# Crystals of space group Cmm2 and their calculated effective electron mass and minimum direct gap

The following table holds 12 crystals of space group Cmm2. For each of them the effective electron mass and minimum direct gap were calculated with PBEsol, and the program used was SIESTA 5.4.2.

```
crystal      electron mass (mₑ)  minimum direct gap (eV)
TaAu3Te2Se2                0.31                    1.312
MgCd3Se2S2                 0.13                    1.282
Nb2MoO8                    1.17                    1.558
Ta2MoO8                    0.64                    1.446
TaAg3Te2Se2                0.96                    1.761
In5B3N8                    0.12                    0.533
TiGe2SnO8                  0.90                    1.779
ZnCd3Se2S2                 0.10                    0.949
Sc3In5N8                   0.21                    1.035
SiGe2SnO8                  0.25                    1.487
HfGe2SnO8                  0.27                    1.579
Ge2SnCO8                   0.18                    0.733
```

Crystals with a larger effective electron mass mostly have a larger minimum direct gap as well. TaAu3Te2Se2 and SiGe2SnO8 go against this. Although TaAu3Te2Se2 has the larger effective electron mass of the two (0.31 mₑ and 0.25 mₑ), its minimum direct gap of 1.312 eV is smaller than the 1.487 eV of SiGe2SnO8. The effective electron mass ranges from 0.10 mₑ for ZnCd3Se2S2 up to 1.17 mₑ for Nb2MoO8.